### Calculated shear modulus and elastic constant C12 for crystals that contain indium

The table lists shear modulus and elastic constant C12 for 8 crystals that contain indium, all calculated with PBEsol in VASP.

```
crystal        structure  shear modulus (GPa)  C12 (GPa)
Sc2GaInO6            R-3                 66.9     132.58
NbInPt      half-Heusler                 65.8     129.64
YScIn2N4            P4mm                109.5      73.83
Y6GaInC2           Fm-3m                 67.2      33.50
ZnGaInTe4            I-4                 18.7      29.43
In2BiP             P-4m2                 17.8      28.74
AlIn2Sb2As         I-4m2                 24.9      23.50
LiIn3P2Te2         P-4m2                 16.3      17.72
```

- The elastic constant C12 ranged from 17.72 GPa for LiIn3P2Te2 to 132.58 GPa for Sc2GaInO6.
- A tendency showed between shear modulus and elastic constant C12: the two mostly rose together.
- Against this tendency, YScIn2N4 had a higher shear modulus than Sc2GaInO6 (109.5 GPa and 66.9 GPa) but a lower elastic constant C12 (73.83 GPa and 132.58 GPa).
- The shear modulus was almost equal for Sc2GaInO6 and Y6GaInC2, at 66.9 GPa and 67.2 GPa, while the elastic constant C12 differed clearly, at 132.58 GPa and 33.50 GPa.

The calculations did not settle whether all of these crystals can be made, and some have never been made.